**Table of lattice parameter a and density of states near the Fermi level for crystals of the Cu3Au type that contain platinum**

The following table contains the lattice parameter a and density of states near the Fermi level of 9 crystals of the Cu3Au type that contain platinum. These values were obtained by calculation with rSCAN, run in VASP 6.6.1.

| crystal | a (Å) | DOS within 0.2 eV of the Fermi level (states/eV per atom) |
|---|---|---|
| YPt3 | 4.10 | 0.638 |
| LuPt3 | 4.06 | 0.650 |
| InPt3 | 4.02 | 0.715 |
| ScPt3 | 3.98 | 0.665 |
| Al3Pt | 3.90 | 0.420 |
| FePt3 | 3.89 | 0.758 |
| PtRu3 | 3.82 | 0.981 |
| Fe3Pt | 3.74 | 0.978 |
| Ni3Pt | 3.62 | 1.264 |

The density of states near the Fermi level ranged from 0.420 states/eV per atom for Al3Pt to 1.264 states/eV per atom for Ni3Pt. Crystals with a larger lattice parameter a tended to have a lower density of states near the Fermi level. One exception was LuPt3, whose lattice parameter a of 4.06 Å was larger than the 3.90 Å of Al3Pt, while its density of states near the Fermi level, 0.650 states/eV per atom, was higher than that of Al3Pt, 0.420 states/eV per atom. Although their lattice parameter a was almost identical, 3.90 Å for Al3Pt and 3.89 Å for FePt3, the two differed clearly in density of states near the Fermi level, with 0.420 states/eV per atom against 0.758 states/eV per atom.